Calculated formation energy, effective electron mass, band gap and mean nearest-neighbour distance of crystals of space group R3m that contain selenium

Using VASP 6.6.1 with rev-vdW-DF2, we calculated the formation energy, effective electron mass, band gap and mean nearest-neighbour distance of 9 crystals of space group R3m that contain selenium. Here are the numbers.

```
crystal     formation energy (eV/atom)  electron mass (mₑ)  band gap (eV)  mean nearest-neighbour distance (Å)
BiSbTeSe2                        -0.25                 0.1          0.349                                2.929
Ge3SnSe3S                        -0.32                 0.2          0.342                                2.709
GeBi2Se4                         -0.32                 0.3          0.302                                2.842
Zn4SnTeSe4                       -0.39                 0.1          0.498                                2.520
MoTeSe                           -0.44                 0.5          0.660                                2.611
ZnPbSe2                          -0.51                 0.2          0.683                                2.585
GaSe                             -0.57                 0.1          0.647                                2.469
Bi2SeO2                          -0.85                 0.3          1.206                                2.522
Mg4SnTeSe4                       -1.03                 0.3          0.498                                2.797
```

As a rule of thumb for this table, the higher the formation energy, the smaller the band gap, although the trend is not strict. For ZnPbSe2 against Mg4SnTeSe4 it works the other way: the higher formation energy belongs to ZnPbSe2 (-0.51 eV/atom against -1.03 eV/atom), but the band gap of ZnPbSe2 is larger (0.683 eV against 0.498 eV). Looking at the band gap, Bi2SeO2 comes out on top with 1.206 eV, and GeBi2Se4 comes last with 0.302 eV.